## Crystals of 5 elements, with calculated bulk modulus and elastic constant C33

This table holds calculated bulk modulus and elastic constant C33 for 9 crystals of 5 elements. The method was SevenNet-0, and the program SevenNet 0.13.0.

| crystal | structure | bulk modulus (GPa) | C33 (GPa) |
|---|---|---|---|
| AlGa3Cd4As4S4 | R3m | 51.58 | 103.25 |
| MgZn2Cd3Se2S4 | P3m1 | 52.61 | 91.92 |
| Al3GaIn2P5N | P31m | 80.04 | 131.90 |
| HfTiSiGeO8 | I-4m2 | 207.44 | 446.89 |
| RbHgCO3F | P-6m2 | 49.34 | 66.08 |
| Ba3VGa3Si2O14 | P321 | 92.91 | 152.05 |
| YScAlInO6 | R3 | 128.63 | 196.31 |
| ScTiAlBiO6 | R3 | 135.87 | 193.32 |
| Li2Ta3NbAg2O12 | R3 | 103.78 | 187.55 |

Of all entries, HfTiSiGeO8 has the highest elastic constant C33 (446.89 GPa) and RbHgCO3F the lowest (66.08 GPa). In general, the elastic constant C33 is higher where the bulk modulus is higher. Compared with AlGa3Cd4As4S4, MgZn2Cd3Se2S4 has a higher bulk modulus, 52.61 GPa against 51.58 GPa. Its elastic constant C33, however, is lower: 91.92 GPa against 103.25 GPa. The 6 crystals that contain oxygen have a mean elastic constant C33 of 207.03 GPa. The others have a mean of 109.02 GPa.